Crystals of space group Cm that contain oxygen: formation energies

Calculations with PBE+D3(BJ) in CP2K supplied the formation energies for the 11 crystals of space group Cm that contain oxygen listed here. Unlike the other columns, the mean atomic mass was not calculated but derived from each formula.

```
crystal     mean atomic mass (u)  formation energy (eV/atom)
Bi4TeSe4O                 129.54                      -0.442
Sb4TeSe4O                  94.65                      -0.297
As4TeSe4O                  75.92                      -0.176
ZnSn7O8                    64.02                      -1.217
CdSnO3                     55.82                      -1.234
SrCaSnPbO6                 54.96                      -2.016
Zn3Cd2O5                   50.10                      -1.217
Ga3InO6                    42.00                      -1.699
SnSiO3                     38.96                      -1.885
AlGa3O6                    33.21                      -2.140
ZnSiO3                     28.29                      -1.987
```

- A higher formation energy usually goes along with a higher mean atomic mass, although the pattern is not strict.
- One departure from the rule concerns As4TeSe4O and Bi4TeSe4O. Although As4TeSe4O has the higher formation energy (-0.176 eV/atom, compared with -0.442 eV/atom), its mean atomic mass of 75.92 u is lower than the 129.54 u of Bi4TeSe4O.
- Of all the entries, As4TeSe4O shows the highest formation energy and AlGa3O6 the lowest: -0.176 eV/atom against -2.140 eV/atom.